The table below lists the degree of spin polarisation near the Fermi level and net spin moment per atom of 10 crystals of four elements, calculated with RPBE in SIESTA 5.4.2. Values of the mean atomic mass come from the chemical formula alone and are not outputs of the calculations.

```
crystal,structure,mean atomic mass (u),degree of spin polarisation (%),net moment per atom (μB)
Hf2Ti2VN5,I4mm,57,18.5,0.14
HfVCo4Si4,Cmmm,58,20.4,0.19
La2FeBiO6,P-6m2,64,1.2,0.47
Co2Ni2PtSi3,Pm,64,22.0,0.19
ZrRuPb2O6,P4mm,70,68.6,0.19
Cs2BaTiS4,P-3m1,72,28.6,0.08
AlCoNiIr,F-43m,84,55.7,0.57
Zr3CoPd2Ge3,Amm2,85,27.4,0.08
CoPd4PtSi3,Pm,85,52.1,0.13
AlCoAgIr,F-43m,97,70.0,0.36
```

There is a general tendency for the degree of spin polarisation near the Fermi level to be higher when the mean atomic mass is higher. Against this tendency, the degree of spin polarisation near the Fermi level of Zr3CoPd2Ge3 is lower than that of ZrRuPb2O6, 27.4 % as opposed to 68.6 %, even though Zr3CoPd2Ge3 has the higher mean atomic mass of the two (85 u as opposed to 70 u). Among these crystals, AlCoAgIr shows the highest degree of spin polarisation near the Fermi level (70.0 %), while La2FeBiO6 shows the lowest (1.2 %).